### Crystals of four elements: mean nearest-neighbour distance, density and band gap

The table holds calculated mean nearest-neighbour distance, density and band gap. It covers 9 crystals of four elements. The method is LDA, and the program is CP2K.

```
crystal	mean nearest-neighbour distance (Å)	density (g/cm³)	band gap (eV)
La2YCu3O6 (C2/m)	1.931	5.5	2.5
ScZnGaO4 (R3m)	1.948	5.3	2.4
Mg2ZnCdTe4 (Pm)	2.699	4.8	1.4
AlGaIn2P4 (Pmm2)	2.401	4.2	1.3
In4SiSnO10 (Amm2)	1.955	6.1	1.3
ZrTi3Ni4Ge4 (P-43m)	2.404	7.2	0.7
Y2AlGaN4 (Cmmm)	2.080	5.7	0.7
InBiTeSe2 (R3m)	2.857	7.3	0.2
ZnCdAsBr (R3m)	2.472	5.1	0.0
```

A larger band gap tends to go with a smaller mean nearest-neighbour distance. Mg2ZnCdTe4 and Y2AlGaN4 are one exception to this. The band gap of Mg2ZnCdTe4 is larger (1.4 eV against 0.7 eV). Its mean nearest-neighbour distance is larger (2.699 Å against 2.080 Å). The mean nearest-neighbour distance ranges from 1.931 Å for La2YCu3O6 to 2.857 Å for InBiTeSe2.

Expect the LDA band gaps to be somewhat low. Measured gaps are usually larger.